**Transverse speed of sound and Young's modulus across a set of crystals of space group I4/mmm that contain nitrogen**

This table covers 8 crystals of space group I4/mmm that contain nitrogen. For each crystal it gives transverse speed of sound and Young's modulus. The values come from PBEsol calculations run in GPAW.

| crystal | transverse speed of sound (km/s) | Young's modulus (GPa) |
|---|---|---|
| Cu2CN2 | 2.303 | 69 |
| Zr2N2O | 3.014 | 109 |
| Ti2N2O | 3.583 | 118 |
| Ca2ZnN2 | 3.622 | 122 |
| Ca2PbN2 | 3.167 | 148 |
| FeN | 3.491 | 232 |
| Zr2VN3 | 4.546 | 363 |
| Zr2HfN3 | 4.170 | 417 |

As a rule, the transverse speed of sound is higher in crystals whose Young's modulus is higher. Compare Ca2PbN2 with Ti2N2O. The Young's modulus is 148 GPa for Ca2PbN2 and 118 GPa for Ti2N2O, so it is higher for Ca2PbN2. The transverse speed of sound is 3.167 km/s for Ca2PbN2 and 3.583 km/s for Ti2N2O, which is lower for Ca2PbN2.

For Zr2HfN3, the Young's modulus is 417 GPa. No other crystal in the table reaches this value. At the other end, Cu2CN2 has the lowest Young's modulus, 69 GPa. Of the crystals in the table, 3 contain zirconium. Their mean Young's modulus is 296 GPa. For the rest the mean is 138 GPa.